# Point defects in crystals that contain zinc: computed maximum atomic spin moment and gap between filled and empty levels

The table lists 12 point defects in crystals that contain zinc. For each, it gives the maximum atomic spin moment and gap between filled and empty levels. The values were calculated with mBJ in VASP 6.6.1. A prior relaxation with r2SCAN supplied the crystal structures.

| crystal | crystal structure | defect | max. spin moment of an atom (μB) | gap between filled and empty levels (eV) |
|---|---|---|---|---|
| K4ZnP2 | R-3m | Zn vacancy, cell of 27 atoms | 0.0 | 1.52 |
| Mg3ZnSi4N8 | P1 | 6.25% O | 0.3 | 0.81 |
| ZnSiO3 | R-3 | B-doped, cell of 40 atoms | 0.3 | 0.00 |
| Mg6ZnO7 | C2/m | Sb-doped, cell of 42 atoms | 0.3 | 1.29 |
| ZnS | wurtzite | P-doped, cell of 36 atoms | 0.3 | 0.00 |
| Sr2ZnN2 | I4/mmm | Bi-doped, cell of 25 atoms | 0.3 | 0.70 |
| Mg2ZnCd3O6 | Cm | Ag-doped, cell of 24 atoms | 0.4 | 0.37 |
| Zn4Si3GeN8 | P1 | C-doped, cell of 32 atoms | 0.4 | 1.96 |
| MgZn5O6 | C222 | Zn vacancy (site 3 of 3), cell of 23 atoms | 0.5 | 0.60 |
| Mg3ZnO4 | C2/m | Au-doped, cell of 32 atoms | 0.5 | 1.46 |
| MgZn2O3 | P3m1 | N-doped, cell of 24 atoms | 0.6 | 0.00 |
| Zn3MoN4 | Pmn2_1 | O-doped, cell of 32 atoms | 0.7 | 0.39 |

Knowing the maximum atomic spin moment did not help to predict the gap between filled and empty levels here. The two were not clearly related.